Single layers that contain bromine: mean nearest-neighbour distance, electron affinity, band gap and energy above the bulk

The mean nearest-neighbour distance, electron affinity, band gap and energy above the bulk of 9 single layers that contain bromine were calculated with PBE+D3(BJ) in VASP and are listed below.

\begin{tabular}{lrrrr}
\hline
crystal & mean nearest-neighbour distance (Å) & electron affinity (eV) & band gap (eV) & energy above the bulk (J/m²) \\
\hline
NbAlBr2N2 & 2.19 & 4.383 & 1.1 & 0.362 \\
TiBrN & 2.20 & 5.624 & 0.6 & 0.288 \\
GaCuBr4 & 2.56 & 4.670 & 0.4 & 0.245 \\
GaAgBr4 & 2.60 & 4.604 & 1.4 & 0.230 \\
ZnCdBr4 & 2.67 & 3.718 & 3.3 & 0.210 \\
ZnSnBr6 & 2.63 & 5.069 & 2.0 & 0.197 \\
Mg2Br3Cl & 2.60 & 2.391 & 4.9 & 0.196 \\
GdYBr6 & 2.80 & 5.112 & 2.4 & 0.176 \\
BiBr3 & 2.89 & 4.189 & 3.0 & 0.173 \\
\hline
\end{tabular}

The mean nearest-neighbour distance tends to be smaller where the energy above the bulk is higher. Counterexample: ZnCdBr4 and Mg2Br3Cl. Energy above the bulk: 0.210 J/m² and 0.196 J/m². Mean nearest-neighbour distance: 2.67 Å and 2.60 Å. So ZnCdBr4 has the higher energy above the bulk and yet the larger mean nearest-neighbour distance. Of all entries, NbAlBr2N2 has the highest energy above the bulk and BiBr3 the lowest: 0.362 J/m² and 0.173 J/m².